We calculated the density and formation energy of 14 crystals that contain aluminium with PBE in VASP 6.6.1. The table collects the results.

```
crystal             density (g/cm³)  formation energy (eV/atom)
Al2B3PN4 (Imm2)               3.235                      -0.754
Al2CS (R-3m)                  3.330                      -0.396
Al3GaB2N6 (P3m1)              3.803                      -0.867
AlGa2InS6 (R3)                4.043                      -0.617
Al3InAs3N (Cm)                4.183                      -0.273
YSc3Al2N6 (C2)                4.415                      -1.497
Y2Sc3Al3N8 (Pmm2)             4.617                      -1.395
AlIn6As7 (R3m)                5.126                      -0.262
AlGa5Sb3N3 (P3m1)             5.483                      -0.102
AlCd (R-3m)                   5.749                       0.118
AlGa3In4AsN7 (Pm)             6.056                      -0.180
Nb2AlC (R-3m)                 6.260                      -0.484
Al2NiAgSn2 (P-6m2)            6.346                       0.067
AlGaBiN (Pmm2)                6.587                      -0.069
```

Where the density is higher, the formation energy is mostly higher as well. Against this tendency, Y2Sc3Al3N8 has a higher density than Al2CS (4.617 g/cm³ and 3.330 g/cm³) and still a lower formation energy (-1.395 eV/atom and -0.396 eV/atom). The formation energy is highest for AlCd (0.118 eV/atom) and lowest for YSc3Al2N6 (-1.497 eV/atom).